# Net spin moments per atom for a set of crystals of four elements

For 9 crystals of four elements, the table gives the net spin moments per atom as calculated with r2SCAN. The calculations were run in VASP. The relaxation of the structures was done separately, with PBE+U, before these calculations. I added the mean atomic mass for comparison. It comes from the formula, not from the calculations.

```
crystal              net moment per atom (μB)  mean atomic mass (u)
CrCo2SbO6 (Cmcm)                         0.50                  38.8
VTlCu6O8 (Imm2)                          0.23                  47.8
FeAg3P2O8 (C2/m)                         0.00                  40.7
K2NaMn2F7 (I4/mmm)                       0.00                  28.7
Sr3FeCoO6 (R-3c)                         0.45                  43.1
Co2IrMoO8 (C2/m)                         0.17                  44.5
Cs2Cr2In2O7 (P-31m)                      0.46                  54.7
Sr2CrInO5 (Ima2)                         0.00                  46.9
Cs2Mn3SnF12 (R-3m)                       0.28                  43.2
```

Knowing the mean atomic mass of one of these crystals doesn't tell you much about its net spin moment per atom. If you separate the 3 crystals that contain cobalt from the others, the mean net spin moment per atom comes to 0.37 μB for them and 0.16 μB for the rest. VTlCu6O8 and Sr2CrInO5 are a useful pair here: almost the same mean atomic mass (47.8 u versus 46.9 u), but a clearly different net spin moment per atom (0.23 μB versus 0.00 μB).